We calculated the electron affinity and mean nearest-neighbour distance of 7 sheets that contain lead with r2SCAN+D3(BJ), using VASP, and the results are collected in the following table.

| crystal | form | electron affinity (eV) | mean nearest-neighbour distance (Å) |
|---|---|---|---|
| PbF4 | 2 layers | 8.2 | 2.04 |
| Ga2GePbTe2 | 2 layers | 4.5 | 2.59 |
| SnPbI6 | 2 layers | 5.3 | 2.93 |
| PbO | single layer | 1.9 | 2.22 |
| ZrPbBr6 | 3 layers | 4.2 | 2.69 |
| PbI2 | parallel, I over I | 3.7 | 3.24 |
| HgPbTe2 | 2 layers | 5.2 | 2.89 |

Of all entries, PbI2 shows the largest mean nearest-neighbour distance, 3.24 Å, and PbF4 the smallest, 2.04 Å. A comparison of the mean nearest-neighbour distance with the electron affinity reveals no clear trend for the crystals listed.